# Band gaps for a set of crystals of two elements

We calculated the band gaps of 12 crystals of two elements with optB86b-vdW, using VASP, and collected the results in the table below. Before these calculations, all structures were relaxed with r2SCAN+D3(BJ). We list the mean atomic mass for reference. It is taken from the formula rather than computed.

| crystal | structure | mean atomic mass (u) | band gap (eV) |
|---|---|---|---|
| SnBr4 | P2_1/c | 88 | 2.45 |
| CF4 | C2/c | 18 | 9.55 |
| As2Te3 | C2/m | 107 | 0.43 |
| PtSb2 | P-3m1 | 146 | 0.00 |
| PBr2 | P-1 | 64 | 1.96 |
| GaSe | P6_3mc | 74 | 0.90 |
| HfS2 | CdI2 type | 81 | 1.02 |
| Te2C | R-3c | 89 | 1.03 |
| InSe | P6_3mc | 97 | 0.33 |
| AsF5 | P6_3/mmc | 28 | 4.90 |
| PCl2 | P-1 | 34 | 2.31 |
| MoS2 | P6_3/mmc | 53 | 0.88 |

The mean atomic mass and the band gap mostly move in opposite directions here. A crystal with a higher mean atomic mass usually has a smaller band gap. The trend does not hold for SnBr4 and MoS2. The mean atomic mass is 88 u for SnBr4 and 53 u for MoS2, while the band gap is 2.45 eV for SnBr4, which is larger than the 0.88 eV of MoS2. The same happens with Te2C and GaSe. The mean atomic mass of Te2C, at 89 u, is higher than the 74 u of GaSe, but the band gap of Te2C is larger, at 1.03 eV against 0.90 eV.